The table lists the maximum shift of a host atom and density of states near the Fermi level of 9 point defects in crystals that contain phosphorus, calculated with LDA in the unnamed plane-wave code.

| crystal | crystal structure | defect | max. shift of a host atom (Å) | DOS within 0.4 eV of the Fermi level (states/eV per atom) |
|---|---|---|---|---|
| Co2P | I4/mmm | Co vacancy, +1.5% biaxial strain in the (001) plane, cell of 23 atoms | 0.1 | 0.623 |
| Nb4P3C | P3m1 | Nb vacancy (site 7 of 8), cell of 47 atoms | 0.3 | 0.418 |
| MgZn2As2P4 | P-42m | As-on-Mg antisite, cell of 36 atoms | 0.2 | 0.294 |
| Ga5AsP2N2 | R3m | H interstitial, cell of 41 atoms | 0.7 | 0.095 |
| Mg4P2Se | P4/mmm | P-on-Se antisite, cell of 28 atoms | 0.1 | 0.482 |
| BaPtP | P2_13 | Pt vacancy, cell of 23 atoms | 0.1 | 0.399 |
| MnRhP4 | P2/m | P-on-Mn antisite, cell of 24 atoms | 0.2 | 0.281 |
| Al2Ga4PN5 | P3m1 | Al vacancy (next to 1 N), cell of 35 atoms | 0.7 | 0.057 |
| LiFeP | P4/nmm | P vacancy, cell of 23 atoms | 0.1 | 0.571 |

Where the maximum shift of a host atom is larger, the density of states near the Fermi level is usually lower. The Nb vacancy in Nb4P3C has a larger maximum shift of a host atom than the As-on-Mg antisite in MgZn2As2P4, 0.3 Å against 0.2 Å, but a higher density of states near the Fermi level, 0.418 states/eV per atom against 0.294 states/eV per atom. This runs against the trend. The Co vacancy in Co2P marks the upper end of the density of states near the Fermi level range with 0.623 states/eV per atom, and the Al vacancy in Al2Ga4PN5 the lower end with 0.057 states/eV per atom.